Table of effective hole mass and effective electron mass for crystals of two elements

The following table collects the calculated effective hole mass and effective electron mass of 8 crystals of two elements. The calculations were carried out in SIESTA 5.4.2 at the PBE+D3 level. No calculation enters the mean atomic mass, which is given by the formula of each crystal.

| crystal | mean atomic mass (u) | hole mass (mₑ) | electron mass (mₑ) |
|---|---|---|---|
| SiS2 (Ibam) | 30.7 | 1.566 | 0.9 |
| CdF2 (fluorite) | 50.1 | 2.721 | 0.4 |
| NaI (rock salt) | 74.9 | 0.764 | 0.3 |
| LiBr (rock salt) | 43.4 | 1.039 | 0.3 |
| BaO2 (I4/mmm) | 56.4 | 3.021 | 0.6 |
| SrO2 (I4/mmm) | 39.9 | 2.610 | 1.1 |
| MgTe (zinc blende) | 76.0 | 0.422 | 0.2 |
| NaBr (rock salt) | 51.4 | 1.003 | 0.3 |

Of all crystals listed, BaO2 has the largest effective hole mass (3.021 mₑ) and MgTe the smallest (0.422 mₑ). The effective electron mass and the effective hole mass tend to rise together across the table. Of SiS2 and CdF2, it is SiS2 that has the larger effective electron mass (0.9 mₑ, against 0.4 mₑ for CdF2). Its effective hole mass, however, is smaller: 1.566 mₑ against 2.721 mₑ.